# Crystals of space group P3m1: elastic constant C11, mean nearest-neighbour distance and estimated Vickers hardness

Using MACE 0.3.16 with MACE-MPA-0, we calculated the elastic constant C11, mean nearest-neighbour distance and estimated Vickers hardness for 9 crystals of space group P3m1. The table shows what came out.

| crystal | C11 (GPa) | mean nearest-neighbour distance (Å) | estimated Vickers hardness (GPa) |
|---|---|---|---|
| GaBPN | 197 | 1.801 | 9.0 |
| Ge2SnC3 | 248 | 1.895 | 10.3 |
| Ga3AlN4 | 312 | 1.940 | 15.5 |
| AlIn3P3N | 131 | 2.354 | 5.2 |
| Al4Ga2As5P | 128 | 2.458 | 5.2 |
| GaAlAs2 | 123 | 2.482 | 5.0 |
| Al2InAs3 | 113 | 2.498 | 4.2 |
| Al2SbAs | 97 | 2.528 | 4.2 |
| In8Sb3As3P2 | 74 | 2.687 | 3.0 |

Crystals with a higher elastic constant C11 mostly have a higher estimated Vickers hardness as well. Of the crystals in the table, Ga3AlN4 has the highest elastic constant C11, at 312 GPa, and In8Sb3As3P2 has the lowest elastic constant C11, at 74 GPa.